Band gap and effective electron mass of crystals that contain tin

I calculated the band gap and effective electron mass of 12 crystals that contain tin with r2SCAN+D3(BJ)-ATM. The program used was the unnamed code. The results are collected in the table. The structures used here come from an earlier relaxation with r2SCAN.

\begin{tabular}{lrrr}
\hline
crystal & structure & band gap (eV) & electron mass (mₑ) \\
\hline
Ge5SnN8 & Pm & 2.056 & 0.23 \\
SiGe4SnN8 & Pm & 2.411 & 0.27 \\
Si2Ge3SnN8 & Pm & 2.736 & 0.31 \\
Mg2SiSnN4 & P2\_1 & 2.786 & 0.30 \\
Si3Ge2SnN8 & Pm & 3.081 & 0.36 \\
HfSn3O8 & C222 & 3.168 & 0.34 \\
Mg2GeSnO6 & C2/m & 3.182 & 0.29 \\
Mg4Si2GeSnN8 & P1 & 3.315 & 0.31 \\
SiGeSn2O8 & C2 & 3.375 & 0.48 \\
ZrHf2SnO8 & R3m & 3.416 & 1.52 \\
Si2GeSnO8 & P1 & 3.920 & 0.61 \\
TiSiGeSnO8 & P1 & 3.983 & 0.92 \\
\hline
\end{tabular}

Of all crystals in the table, ZrHf2SnO8 has the largest effective electron mass, at 1.52 mₑ. Ge5SnN8 has the smallest effective electron mass, at 0.23 mₑ. Most crystals with a larger effective electron mass also show a larger band gap. This does not have to hold for every pair.

The trend does not hold for Si2Ge3SnN8 and Mg2GeSnO6. Si2Ge3SnN8 has an effective electron mass of 0.31 mₑ, while Mg2GeSnO6 has 0.29 mₑ. However, Si2Ge3SnN8 has a band gap of 2.736 eV, which is smaller than the 3.182 eV of Mg2GeSnO6. A mean effective electron mass of 0.69 mₑ is found for the 6 crystals that contain oxygen. The remaining crystals give a mean of 0.30 mₑ. The calculations say nothing about whether a crystal can be made. Some of the crystals in this list are only on paper.